Crystals that contain oxygen: calculated mean nearest-neighbour distance and density

For this part of the work we calculated the mean nearest-neighbour distance and density of 12 crystals that contain oxygen, using MACE-MPA-0 as implemented in MACE, and the results are collected in the table below. The mean atomic mass depends only on the formula, so it is not an outcome of the calculations.

| crystal | mean atomic mass (u) | mean nearest-neighbour distance (Å) | density (g/cm³) |
|---|---|---|---|
| MgAgBO3 (P6_3/mmc) | 31.8 | 1.714 | 4.843 |
| InO (I4/mmm) | 65.4 | 2.223 | 5.707 |
| BaSrMnSnO6 (P3m1) | 49.5 | 2.122 | 5.432 |
| LiAsO3 (R-3) | 26.0 | 1.892 | 4.264 |
| Zr2Hf3SnO2 (C2) | 108.6 | 2.250 | 10.098 |
| Sr2RhO4 (I4/mmm) | 48.9 | 2.137 | 5.718 |
| Y4AsClO4 (P2/m) | 53.0 | 2.389 | 4.994 |
| CuBO2 (I-42d) | 26.6 | 1.674 | 5.221 |
| Al2GaIn3Cu6O12 (P-31m) | 43.4 | 1.920 | 5.765 |
| Na2NiO2 (Immm) | 27.3 | 2.111 | 3.379 |
| LaTaO4 (Cmc2_1) | 64.0 | 2.041 | 7.551 |
| ScTaO4 (Pnc2) | 48.3 | 1.964 | 6.712 |

Among these crystals, Y4AsClO4 has the largest mean nearest-neighbour distance, at 2.389 Å, while CuBO2 has the smallest, at 1.674 Å. Looking across the table, the mean nearest-neighbour distance and the mean atomic mass mostly move together, so that a larger mean nearest-neighbour distance usually comes with a higher mean atomic mass. This tendency does not hold everywhere. Sr2RhO4 has a larger mean nearest-neighbour distance than LaTaO4 (2.137 Å against 2.041 Å), yet its mean atomic mass of 48.9 u is lower than the 64.0 u of LaTaO4. With a mean nearest-neighbour distance of 2.389 Å against 2.223 Å for InO, Y4AsClO4 too has the larger mean nearest-neighbour distance of its pair, and yet its mean atomic mass, at 53.0 u, is lower than the 65.4 u found for InO.

The calculations do not establish that all of these crystals can be made, and some of them are purely hypothetical.